The table lists volume per atom and minimum optical phonon frequency for 7 crystals that contain tantalum, calculated with MACE-MPA-0 in MACE 0.3.16.

```
crystal	structure	volume per atom (Å³)	min. optical phonon at Γ (cm⁻¹)
Ca2TaSbO6	P4/mmm	14.2	-173.35
TaWN2	Pmm2	10.3	118.58
Ta6SiGe	Pm-3	16.4	83.01
Ta2NbSi3Ge3	C2	15.3	111.33
TaPd5	F-43m	16.3	-73.71
Ca2TaSnO6	P4/mmm	13.5	-146.13
Li2TaAsO6	P4/m	10.6	-216.59
```

Sorting by minimum optical phonon frequency gives no recognizable pattern in volume per atom.

Phonon table: negative frequencies stand for imaginary ones. Where they appear, the structure is not stable in this arrangement.